## Crystals of space group P-31m: calculated lattice parameter a and shear modulus

Here we give the lattice parameter a and shear modulus for 9 crystals of space group P-31m. These are calculated values, obtained with rVV10 in the unnamed code.

```
crystal,a (Å),shear modulus (GPa)
GeBiTe3,7.51,12.93
InGeTe3,7.30,13.17
AlSnTe3,7.26,7.98
GaGeTe3,7.11,12.06
ScSiTe3,7.10,16.65
AlGeTe3,7.06,14.49
ScSiSe3,6.56,18.49
HfTi2Se6,6.33,22.66
ScSiS3,6.26,19.43
```

Crystals with a larger lattice parameter a tend to have a lower shear modulus, though not without exceptions. The trend has exceptions. GeBiTe3 has a larger lattice parameter a than AlSnTe3 (7.51 Å against 7.26 Å), yet its shear modulus, 12.93 GPa, is higher than that of AlSnTe3, 7.98 GPa. The tendency fails for InGeTe3 and GaGeTe3 as well. Although InGeTe3 is the one with the larger lattice parameter a, at 7.30 Å versus 7.11 Å, its shear modulus of 13.17 GPa is higher than the 12.06 GPa of GaGeTe3.